## Crystals that contain manganese: mean nearest-neighbour distance, degree of spin polarisation near the Fermi level and net spin moment per atom

For 13 crystals that contain manganese, the table gives the mean nearest-neighbour distance, degree of spin polarisation near the Fermi level and net spin moment per atom obtained from r2SCAN calculations in VASP 6.6.1.

| crystal | structure | mean nearest-neighbour distance (Å) | degree of spin polarisation (%) | net moment per atom (μB) |
|---|---|---|---|---|
| SrMnAuAs2 | I-4m2 | 2.767 | 59.4 | 0.8 |
| MnCo2Pb | Heusler | 2.634 | 26.0 | 1.4 |
| MnO | wurtzite | 2.064 | 100.0 | 2.5 |
| MnCoNi3Pd3 | P-4m2 | 2.561 | 61.5 | 1.2 |
| MnGa4 | Im-3m | 2.402 | 68.6 | 0.2 |
| MnHO2 | Cmcm | 1.582 | 100.0 | 1.0 |
| MnCoNiPd | Pmm2 | 2.524 | 42.9 | 1.7 |
| MnCo2Se4 | C2/m | 2.428 | 97.7 | 0.7 |
| MnNiRhSi | F-43m | 2.528 | 44.1 | 1.2 |
| MnIn2 | P4/mmm | 2.817 | 20.6 | 1.1 |
| Mn4Al5Co | P4/mmm | 2.572 | 35.2 | 1.0 |
| MnFeAs | P-62m | 2.429 | 39.4 | 1.6 |
| MnCo2Sn | Heusler | 2.579 | 16.9 | 1.3 |

The largest mean nearest-neighbour distance in the table belongs to MnIn2 (2.817 Å), the smallest to MnHO2 (1.582 Å). Taken over the whole table, a smaller mean nearest-neighbour distance is mostly found together with a higher degree of spin polarisation near the Fermi level. The tendency does not hold for SrMnAuAs2 and Mn4Al5Co. Of the two, SrMnAuAs2 has the higher degree of spin polarisation near the Fermi level (59.4 % against 35.2 %), while its mean nearest-neighbour distance is larger: 2.767 Å against 2.572 Å. A further case runs counter to this pattern. Of the two, MnCoNi3Pd3 has the higher degree of spin polarisation near the Fermi level (61.5 %, against 39.4 % for MnFeAs), and still its mean nearest-neighbour distance is larger, with 2.561 Å compared with 2.429 Å.